## Crystals of the CsCl type and their lattice parameter a and density

We ran rSCAN calculations in VASP 6.6.1 for 7 crystals of the CsCl type. The table shows the resulting lattice parameter a and density. The mean atomic mass is not a calculated result. It follows from the formula.

| crystal | a (Å) | mean atomic mass (u) | density (g/cm³) |
|---|---|---|---|
| AlCo | 2.82 | 43 | 6.37 |
| RuSi | 2.92 | 65 | 8.61 |
| VCu | 2.93 | 57 | 7.53 |
| TiNb | 3.26 | 70 | 6.74 |
| ZrSi | 3.31 | 60 | 5.46 |
| GeSe | 3.46 | 76 | 6.09 |
| TlCl | 3.83 | 120 | 7.09 |

The lattice parameter a is largest for TlCl (3.83 Å) and smallest for AlCo (2.82 Å). As a rule, a higher mean atomic mass comes with a larger lattice parameter a. There may be exceptions. Compare RuSi (mean atomic mass 65 u, lattice parameter a 2.92 Å) with VCu (mean atomic mass 57 u, lattice parameter a 2.93 Å). RuSi has the higher mean atomic mass, yet the smaller lattice parameter a.